Calculated density of states near the Fermi level and maximum shift of a host atom of point defects in crystals that contain titanium

Calculated values of density of states near the Fermi level and maximum shift of a host atom are given below for 13 point defects in crystals that contain titanium. All were obtained with r2SCAN+D3(BJ)-ATM using the unnamed plane-wave code.

```
crystal      crystal structure                                             defect  DOS within 0.4 eV of the Fermi level (states/eV per atom)  max. shift of a host atom (Å)
Ti3WC4                    R-3m                   C interstitial, cell of 33 atoms                                                       0.27                          0.475
TiTaAlC                 P6_3mc                       Ti vacancy, cell of 31 atoms                                                       0.33                          0.076
TiMoSi2C4                 P3m1   C-on-Si antisite (site 2 of 2), cell of 32 atoms                                                       0.34                          0.275
TiReSi                   P-62m  Re-on-Si antisite (6-fold site), cell of 27 atoms                                                       0.34                          0.100
ZrTi4N5                   R-3m                   N interstitial, cell of 41 atoms                                                       0.37                          0.650
Ti3Mo3P4C2               P-3m1                  Ti interstitial, cell of 49 atoms                                                       0.39                          1.798
Zr2HfTiSi4                  Pm                       Hf vacancy, cell of 31 atoms                                                       0.40                          0.125
Ti3VSi2C2                 P3m1         Ti vacancy (site 2 of 3), cell of 31 atoms                                                       0.44                          0.128
HfTiIr2Si4                  Pm                       Hf vacancy, cell of 31 atoms                                                       0.47                          0.315
Zr3TiTe7Se                P3m1  Ti-on-Te antisite (site 6 of 7), cell of 36 atoms                                                       0.58                          0.182
Ti5Ge3N               P6_3/mcm         Ti vacancy (8-fold site), cell of 35 atoms                                                       0.58                          0.106
Zr3Ti3SiGe2              P-62m                       Ge vacancy, cell of 26 atoms                                                       0.66                          0.036
Ti6Ga2C                 P4/mmm        Ti vacancy (12-fold site), cell of 35 atoms                                                       0.90                          0.212
```

No clear relation between the maximum shift of a host atom and the density of states near the Fermi level is apparent in this table. Among the crystals listed, the Ti vacancy in Ti6Ga2C has the highest density of states near the Fermi level, at 0.90 states/eV per atom, and the C interstitial in Ti3WC4 the lowest, at 0.27 states/eV per atom.